### Crystals of space group I-42d and their calculated formation energy, band gap, lattice parameter c and volume per atom

This table covers 7 crystals of space group I-42d. For each crystal it gives the formation energy, band gap, lattice parameter c and volume per atom. The values come from calculations with TM, run in VASP 6.6.1.

```
crystal	formation energy (eV/atom)	band gap (eV)	c (Å)	volume per atom (Å³)
GaAuTe2	-0.105	0.000	12.12	29.44
GaAgTe2	-0.176	0.649	11.97	29.97
ZnGeAs2	-0.099	0.562	11.14	22.22
ZnGeP2	-0.155	1.185	10.66	19.63
MgSiAs2	-0.300	1.127	10.53	23.10
GeS2	-0.433	2.573	8.99	22.86
SiS2	-0.746	3.007	8.56	21.31
```

Among these crystals, the band gap is largest for SiS2 (3.007 eV). It is smallest for GaAuTe2 (0.000 eV). As a rule, a larger lattice parameter c goes with a smaller band gap in this table. GaAgTe2 and ZnGeAs2 form an exception. GaAgTe2 has the larger lattice parameter c of the two, with 11.97 Å against 11.14 Å. Its band gap, however, is larger, with 0.649 eV against 0.562 eV.